Crystals that contain mercury: calculated elastic constant C13 and linear thermal expansion coefficient at 300 K

Calculated values of the elastic constant C13 and linear thermal expansion coefficient at 300 K for 11 crystals that contain mercury are summarized below. The calculations used PET-OMAD-S as implemented in UPET 0.3.1. Whether each of these crystals can actually be made is not shown by such calculations. Some of them are known only on paper.

```
crystal             C13 (GPa)  linear thermal expansion at 300 K (×10⁻⁶/K)
ZnCd2HgSe4 (P-4m2)       47.3                                          3.9
CdHgSeS (P3m1)           38.6                                          4.5
AlGaHgS4 (I-4)           31.4                                          9.1
HgCdTe2 (P3m1)           26.8                                          8.1
In2HgSe4 (I-4)           22.8                                          8.6
Na2HgO2 (I4/mmm)         20.7                                         25.1
Cu2HgI4 (P-42m)          17.3                                          2.8
KHgAs (P6_3/mmc)         11.3                                         30.7
Li2HgI4 (P-42m)          10.6                                         43.6
Cs2HgSnTe4 (I-42m)        6.5                                         38.9
K2HgSnTe4 (I-42m)         6.2                                         26.6
```

The elastic constant C13 and the linear thermal expansion coefficient at 300 K broadly move in opposite directions: a higher elastic constant C13 usually goes with a smaller linear thermal expansion coefficient at 300 K. An example that departs from the trend is AlGaHgS4. Its elastic constant C13 of 31.4 GPa lies above the 17.3 GPa of Cu2HgI4, yet its linear thermal expansion coefficient at 300 K is larger: 9.1 ×10⁻⁶/K against 2.8 ×10⁻⁶/K. A further exception is found for Li2HgI4 and K2HgSnTe4: Li2HgI4 has the higher elastic constant C13 (10.6 GPa against 6.2 GPa), yet its linear thermal expansion coefficient at 300 K of 43.6 ×10⁻⁶/K is larger than the value of 26.6 ×10⁻⁶/K for K2HgSnTe4. A mean elastic constant C13 of 37.6 GPa is found for the 3 crystals that contain cadmium, compared with 15.8 GPa for the rest.